### Point defects in crystals that contain magnesium, computed substitution energy, gap between filled and empty levels and change in volume per atom

The table lists substitution energy, gap between filled and empty levels and change in volume per atom for 13 point defects in crystals that contain magnesium. All values were calculated with HSE06 in the unnamed plane-wave code.

```
crystal,crystal structure,defect,substitution energy (eV),gap between filled and empty levels (eV),change in volume (%)
MgCd5S6,P3m1,"As-doped, cell of 36 atoms",2.77,0.00,0.674
MgCu2GeTe4,I-42m,"Cd-doped, cell of 32 atoms",0.29,0.00,2.795
Mg2SiO4,P-3m1,"Ga-doped, cell of 42 atoms",6.37,0.83,1.240
MgGeN2,Pna2_1,"Bi-doped, cell of 32 atoms",4.62,0.96,3.953
MgHgS2,Cm,"Cu-doped, cell of 32 atoms",3.23,1.00,-1.320
MgSiN2,Pna2_1,"Ge-doped, cell of 32 atoms",7.01,1.31,6.137
MgWO4,P2/c,"P-doped, cell of 24 atoms",6.69,1.89,12.865
MgAl2O4,Cmcm,"H-doped, cell of 70 atoms",7.75,2.06,0.664
MgTi2O5,Cmcm,"P-doped, cell of 48 atoms",7.98,2.12,3.272
MgCu2SiSe4,Pmn2_1,"S-doped, cell of 32 atoms",-0.31,2.17,-1.013
Mg2GaCuSe4,I-42m,"S-doped, cell of 40 atoms",-0.23,2.26,-0.768
La2MgGeO6,R-3,"Si-doped, cell of 40 atoms",-3.15,5.98,-1.446
MgSiO3,Pnma,"S-doped, cell of 40 atoms",6.47,6.01,4.481
```

P-doped MgWO4 has the largest change in volume per atom in the table, 12.865 %. The smallest change in volume per atom belongs to Si-doped La2MgGeO6, with −1.446 %. A larger change in volume per atom mostly goes with a higher substitution energy. Bi-doped MgGeN2 and H-doped MgAl2O4 break the trend. The change in volume per atom is larger for Bi-doped MgGeN2 (3.953 %) than for H-doped MgAl2O4 (0.664 %). The substitution energy is lower for Bi-doped MgGeN2 (4.62 eV) than for H-doped MgAl2O4 (7.75 eV). P-doped MgWO4 and P-doped MgTi2O5 form a further exception. P-doped MgWO4 has the larger change in volume per atom (12.865 %, with 3.272 % for P-doped MgTi2O5). Its substitution energy is nevertheless lower (6.69 eV, with 7.98 eV for P-doped MgTi2O5). For As-doped MgCd5S6 and H-doped MgAl2O4, the change in volume per atom is close: 0.674 % and 0.664 %. The substitution energy, however, is 2.77 eV for As-doped MgCd5S6 and 7.75 eV for H-doped MgAl2O4. Defect energies are given for neutral defects. Atoms are exchanged with the pure elements.